This page collects the band gaps of 9 crystals that contain caesium, as calculated with LDA in GPAW 26.7.0. The crystal structures were relaxed beforehand with PBE. The column for mean atomic mass is derived from the formula alone and is not a calculated result.

```
crystal	mean atomic mass (u)	band gap (eV)
CsCuI3 (P6_3/mmc)	115.4	0.00
CsMgI3 (P6_3/mmc)	107.6	3.01
CsLaCl4 (R-3m)	68.9	3.93
Cs4NbBiCl12 (P-3m1)	69.9	0.84
CsScMo2O8 (P-3m1)	41.5	3.50
Cs2O (R-3m)	93.9	0.42
CsBaI2Cl (P4/mmm)	111.9	3.37
CsPbCl3 (Pnma)	89.3	3.06
Cs2InAuI6 (Pmn2_1)	133.9	0.23
```

Broadly speaking, crystals whose band gap is larger mostly have a lower mean atomic mass. One exception is CsBaI2Cl against Cs4NbBiCl12: CsBaI2Cl has the larger band gap (3.37 eV against 0.84 eV), yet its mean atomic mass is higher, at 111.9 u compared with 69.9 u. In this set, CsCuI3 has the smallest band gap, at 0.00 eV, and CsLaCl4 the largest band gap, at 3.93 eV. As is usual with LDA, the calculated band gaps are likely to be smaller than the measured values.